Using VASP with PBEsol, the maximum gap near the Fermi level and maximum atomic spin moment were calculated for 7 point defects in crystals that contain phosphorus, and the table below presents them side by side.

```
crystal  crystal structure                              defect  max. gap near the Fermi level (eV)  max. spin moment of an atom (μB)
Li3PO4              Pmn2_1           F-doped, cell of 32 atoms                               2.423                               0.3
LiVPO5                Pnma          Mg-doped, cell of 32 atoms                               1.887                               1.2
NiP2O6               P-31m    H interstitial, cell of 28 atoms                               1.596                               1.5
AlP            zinc blende          Pb-doped, cell of 32 atoms                               1.094                               0.1
BP                wurtzite         P vacancy, cell of 47 atoms                               0.924                               0.2
K4HgAsP                R3m          Si-doped, cell of 28 atoms                               0.443                               0.2
FePI                Pmn2_1  Fe-on-P antisite, cell of 24 atoms                               0.287                               2.7
```

In this table, the maximum atomic spin moment and the maximum gap near the Fermi level show no clear relation to each other. Grouping the table in two, the 3 crystals that contain oxygen reach a mean maximum gap near the Fermi level of 1.969 eV, and the other crystals one of 0.687 eV.